# Computed distance to the site's neighbours and maximum gap near the Fermi level for a set of point defects in crystals that contain oxygen

We begin with a table of 8 point defects in crystals that contain oxygen and their distance to the site's neighbours and maximum gap near the Fermi level. The values come from calculations with HISS+SOC, carried out in the unnamed code.

```
crystal       crystal structure                      defect  mean distance to neighbours (Å)  max. gap near the Fermi level (eV)
Ta2O5                      Pmmn                     12.5% V                             1.90                               3.921
La2Zn2SbAsO2               P4mm  Cd-doped, cell of 32 atoms                             2.86                               0.997
ZnAl2O4                  spinel                      25% Se                             2.13                               4.133
BaTiO3                     P4mm  Sr-doped, cell of 40 atoms                             2.78                               4.115
LaAsO4                   I4_1/a   P-doped, cell of 60 atoms                             1.54                               7.457
MgBi2O6                P4_2/mnm                    6.25% As                             1.85                               2.361
BaMg2P2O8                   R-3                      25% As                             1.67                               7.950
Bi2SeO2                  I4/mmm                      20% Te                             3.57                               0.977
```

Crystals with a larger distance to the site's neighbours tend to have a smaller maximum gap near the Fermi level. The tendency is not without exceptions. Compare ZnAl2O4 with 25% Se with MgBi2O6 with 6.25% As: the distance to the site's neighbours of ZnAl2O4 with 25% Se, 2.13 Å, is larger than the 1.85 Å of MgBi2O6 with 6.25% As, and yet the maximum gap near the Fermi level of ZnAl2O4 with 25% Se, 4.133 eV, is larger than that of MgBi2O6 with 6.25% As, 2.361 eV. Of all the crystals listed, BaMg2P2O8 with 25% As has the largest maximum gap near the Fermi level, at 7.950 eV. The smallest maximum gap near the Fermi level belongs to Bi2SeO2 with 20% Te, at 0.977 eV.